Computed effective electron mass, formation energy and mean nearest-neighbour distance of crystals that contain lutetium

Below are r2SCAN values of effective electron mass, formation energy and mean nearest-neighbour distance for 9 crystals that contain lutetium, obtained with VASP.

| crystal | structure | electron mass (mₑ) | formation energy (eV/atom) | mean nearest-neighbour distance (Å) |
|---|---|---|---|---|
| LuYO3 | P2_1/m | 0.9 | −3.9373 | 2.20 |
| Lu2YSc3O9 | P3m1 | 1.4 | −3.7750 | 2.18 |
| LuYAl2O6 | I-42m | 0.7 | −3.6186 | 1.96 |
| LuYTa2O8 | P2 | 1.9 | −3.5780 | 1.98 |
| LuYSi2O7 | C2 | 0.5 | −3.5387 | 1.74 |
| Lu3Al4InO12 | R3 | 0.5 | −3.3420 | 1.94 |
| LaLu2YO6 | P4/mmm | 0.7 | −3.2635 | 2.27 |
| Lu2SiGeO7 | Cm | 0.4 | −3.1747 | 1.77 |
| LuGaO3 | cubic perovskite | 0.5 | −2.6327 | 2.05 |

- Formation energy and effective electron mass tend to move in opposite directions across the table.
- Counter to this, the effective electron mass of LuYTa2O8 (1.9 mₑ) is larger than that of LuYO3 (0.9 mₑ), although LuYTa2O8 has the higher formation energy (−3.5780 eV/atom against −3.9373 eV/atom).
- Averaged over the 6 crystals that contain yttrium, the effective electron mass is 1.0 mₑ. The remaining crystals average 0.5 mₑ.